Volume per atom and minimum direct gap of crystals of two elements

We ran SCAN calculations in GPAW 26.7.0 for 9 crystals of two elements and report their volume per atom and minimum direct gap in the following table. Unlike the other columns, the mean atomic mass is simply worked out from the formula.

| crystal | structure | volume per atom (Å³) | minimum direct gap (eV) | mean atomic mass (u) |
|---|---|---|---|---|
| ZnTe | P6_222 | 25.32 | 0.8 | 96 |
| InP | zinc blende | 25.44 | 1.0 | 73 |
| ZnSe | P6_222 | 20.38 | 1.2 | 72 |
| ZnSe | zinc blende | 22.46 | 1.8 | 72 |
| SiGe15 | P3m1 | 22.54 | 0.2 | 70 |
| InN | rock salt | 12.54 | 1.3 | 64 |
| SnO2 | P4_2/mnm | 11.98 | 1.9 | 50 |
| GaN | rock salt | 9.43 | 3.1 | 42 |
| GeO2 | P4_2/mnm | 9.30 | 2.3 | 35 |

As a rule, the mean atomic mass tends to be higher where the volume per atom is larger. Compare SiGe15 and ZnSe (P6_222): SiGe15 has a larger volume per atom, 22.54 Å³ against 20.38 Å³, and still its mean atomic mass of 70 u is lower than the 72 u of ZnSe (P6_222). The 3 crystals that contain zinc have a mean volume per atom of 22.72 Å³, the others one of 15.21 Å³.